Computed density and volume per atom for a set of crystals that contain tungsten

Here we compare 9 crystals that contain tungsten in terms of their density and volume per atom. The values were computed with RPBE+D4, using VASP.

| crystal | structure | density (g/cm³) | volume per atom (Å³) |
|---|---|---|---|
| WO3 | P4/nmm | 6.79 | 14.18 |
| WS2 | P6_3/mmc | 8.20 | 16.73 |
| WSi2 | I4/mmm | 10.13 | 13.11 |
| WGe | rock salt | 12.79 | 16.65 |
| AuW | zinc blende | 13.30 | 23.77 |
| WS | CsCl type | 13.67 | 13.11 |
| WC | Cmmm | 14.40 | 11.29 |
| WC | WC type | 15.80 | 10.29 |
| WC | rock salt | 15.88 | 10.24 |

Of the crystals in the table, AuW has the largest volume per atom, at 23.77 Å³, and WC (rock salt) the smallest, at 10.24 Å³. Crystals with a higher density mostly show a smaller volume per atom, even if a few do not follow this pattern. A counterexample is provided by AuW and WO3. With a density of 13.30 g/cm³, AuW lies above WO3 at 6.79 g/cm³, but its volume per atom, at 23.77 Å³, is larger than the 14.18 Å³ found for WO3. Why is AuW denser than WO3 when its volume per atom is larger? Its atoms are heavier on average, 190 u against 58 u, and since density is mass over volume, that settles it. If we separate out the 3 crystals that contain carbon, their mean volume per atom comes to 10.61 Å³, while the rest average 16.26 Å³.